The table lists minimum direct gap, electron affinity and ionisation energy for 14 films with (10-11) faces. All values were calculated with HSE06@PBE in GPAW. Before these calculations, the crystal structures had been relaxed with another method, PBE.

| crystal | crystal structure | film | minimum direct gap (eV) | electron affinity (eV) | ionisation energy (eV) |
|---|---|---|---|---|---|
| Rb2O(10-11) | R-3m | 10.9 Å | 1.647 | 1.327 | 2.9 |
| In2S3(10-11) | R-3c | 5.5 Å | 2.384 | 4.544 | 6.8 |
| ZnSnO3(10-11) | R-3 | 8.8 Å | 2.694 | 5.548 | 8.2 |
| In2O3(10-11) | R-3c | 6.9 Å | 2.852 | 6.214 | 9.1 |
| C(10-11) | P6_3/mmc | 8.7 Å, H-capped | 3.152 | 0.697 | 3.8 |
| Ga2O3(10-11) | R-3c | 8.4 Å | 3.394 | 5.349 | 8.7 |
| Li2Nb2SeO5(10-11) | – | 9 Å, Se at the surface | 3.457 | 3.845 | 7.2 |
| Na2Nb2SeO5(10-11) | – | 9 Å, Se at the surface | 3.851 | 3.064 | 6.9 |
| Li6TeO6(10-11) | R-3 | 5.0 Å | 4.300 | 1.770 | 6.1 |
| Na2Nb2SO5(10-11) | – | 9 Å, S at the surface | 4.320 | 2.858 | 7.1 |
| AlGaO3(10-11) | R-3 | 8.1 Å | 4.393 | 4.254 | 8.6 |
| Al2O3(10-11) | R-3c | 9.9 Å | 5.458 | 3.062 | 8.5 |
| LiNbO3(10-11) | – | 9 Å, O at the surface | 5.601 | 2.986 | 8.5 |
| NaNbO3(10-11) | – | 9 Å, O at the surface | 5.878 | 1.882 | 7.6 |

Ionisation energy and electron affinity tend to move together. Where the ionisation energy is higher, the electron affinity is mostly larger. One exception is LiNbO3(10-11) compared with In2S3(10-11). The ionisation energy of LiNbO3(10-11) is higher (8.5 eV against 6.8 eV). Its electron affinity, 2.986 eV, is still smaller than the 4.544 eV of In2S3(10-11). In2O3(10-11) has the largest electron affinity in the table, at 6.214 eV. C(10-11) has the smallest electron affinity, at 0.697 eV.